For 17 films that contain gallium, SIESTA 5.4.2 calculations at the PBEsol+D3 level give the minimum direct gap, ionisation energy and electron affinity shown below. Structures were relaxed beforehand with PBEsol.

| crystal | crystal structure | film | minimum direct gap (eV) | ionisation energy (eV) | electron affinity (eV) |
|---|---|---|---|---|---|
| GaInO3(100) | C2/m | 12.7 Å | 1.760 | 6.689 | 4.962 |
| GaBiO3(11-20) | R3c | 11.0 Å | 2.343 | 6.424 | 4.086 |
| LaGaO3(11-20) | R-3c | 5.5 Å | 3.089 | 5.923 | 2.940 |
| GaAlN2(11-20) | P3m1 | 9.4 Å | 2.389 | 5.820 | 3.431 |
| Al4GaP5(11-20) | R3m | 3.9 Å | 2.207 | 5.780 | 3.665 |
| GaN(110) | zinc blende | 9.5 Å | 1.741 | 5.744 | 4.074 |
| AlGa2As2P(11-20) | P3m1 | 7.9 Å | 1.424 | 5.176 | 4.111 |
| GaIn3N4(11-20) | R3m | 8.6 Å | 0.518 | 5.064 | 4.566 |
| Ga5As3P2(11-20) | R3m | 7.9 Å | 1.569 | 5.034 | 3.991 |
| Al3Ga2Sb4As(11-20) | R3m | 4.3 Å | 1.479 | 4.992 | 3.598 |
| Ga2AsP(100) | P-4m2 | 9.8 Å | 1.382 | 4.957 | 4.204 |
| AlGaInSb3(100) | Imm2 | 4.4 Å | 1.019 | 4.764 | 3.745 |
| Ga2SbP(110) | – | 9 Å, P at the surface | 0.497 | 4.742 | 4.333 |
| AlGaAg2As2I2(100) | C2 | 9.2 Å | 0.908 | 4.739 | 4.099 |
| GaSb(11-20) | wurtzite | 8.6 Å | 1.370 | 4.720 | 3.718 |
| Ga2SbAs(110) | – | 9 Å, As at the surface | 0.804 | 4.647 | 3.978 |
| Ga2BiSb(110) | – | 9 Å, Bi at the surface | 0.844 | 3.939 | 3.581 |

Of all entries, LaGaO3(11-20) has the largest minimum direct gap (3.089 eV) and Ga2SbP(110) the smallest (0.497 eV). A higher ionisation energy tends to go with a larger minimum direct gap. Compare GaIn3N4(11-20) with GaSb(11-20). With 5.064 eV, GaIn3N4(11-20) has the higher ionisation energy (against 4.720 eV), yet its minimum direct gap of 0.518 eV is smaller than the 1.370 eV of GaSb(11-20). Mean minimum direct gap: 2.397 eV for the 3 crystals that contain oxygen, 1.296 eV for the rest. With almost equal ionisation energies, 5.064 eV and 5.034 eV, GaIn3N4(11-20) and Ga5As3P2(11-20) still differ clearly in minimum direct gap: 0.518 eV against 1.569 eV.